The table below lists the volume per atom and effective hole mass of 9 crystals of three elements, all calculated with PBE in VASP 6.6.1.

```json
[
  {"crystal": "Sc2BiN3 (Immm)", "volume per atom (Å³)": 13.42, "hole mass (mₑ)": 0.2},
  {"crystal": "Cd2SeS (Cm)", "volume per atom (Å³)": 27.92, "hole mass (mₑ)": 0.2},
  {"crystal": "Cu3I2Br (Cm)", "volume per atom (Å³)": 26.59, "hole mass (mₑ)": 0.5},
  {"crystal": "Si7SnC8 (Cm)", "volume per atom (Å³)": 11.15, "hole mass (mₑ)": 0.7},
  {"crystal": "MgHfO3 (Cmcm)", "volume per atom (Å³)": 11.92, "hole mass (mₑ)": 1.0},
  {"crystal": "KSbS2 (C2/c)", "volume per atom (Å³)": 31.18, "hole mass (mₑ)": 1.2},
  {"crystal": "Hf5SiN8 (I-4)", "volume per atom (Å³)": 13.13, "hole mass (mₑ)": 1.2},
  {"crystal": "Li4AgBr5 (R-3m)", "volume per atom (Å³)": 21.85, "hole mass (mₑ)": 1.5},
  {"crystal": "YNbO4 (P2_1)", "volume per atom (Å³)": 12.25, "hole mass (mₑ)": 2.0}
]
```

Sorting the crystals by volume per atom does not bring any clear order to their effective hole masses.